Calculations with MACE-MPA-0 in MACE 0.3.16 provide the elastic constant C12, transverse speed of sound and Poisson's ratio of the 10 crystals that contain copper gathered in the table below.

| crystal | structure | C12 (GPa) | transverse speed of sound (km/s) | Poisson's ratio |
|---|---|---|---|---|
| Cu2O | Pn-3m | 107 | 1.2 | 0.46 |
| CdCu5O6 | P3m1 | 117 | 1.6 | 0.44 |
| Cu2Pt3 | P-3m1 | 173 | 1.1 | 0.44 |
| NbCu5 | R-3c | 142 | 2.1 | 0.38 |
| CuPdIr4 | P4/mmm | 248 | 1.9 | 0.37 |
| Ti3Ta2CuRh4 | P4mm | 127 | 2.3 | 0.36 |
| NiCu2Ir | P3m1 | 180 | 2.4 | 0.33 |
| TiAlCuAg | P4mm | 86 | 2.7 | 0.32 |
| CoCu2Pt | P4mm | 78 | 2.4 | 0.31 |
| Co4Ni3Cu | P-4m2 | 147 | 3.4 | 0.28 |

The elastic constants C12 range from 78 GPa for CoCu2Pt up to 248 GPa for CuPdIr4. The elastic constant C12 and the transverse speed of sound of these crystals do not appear to be related in any clear way.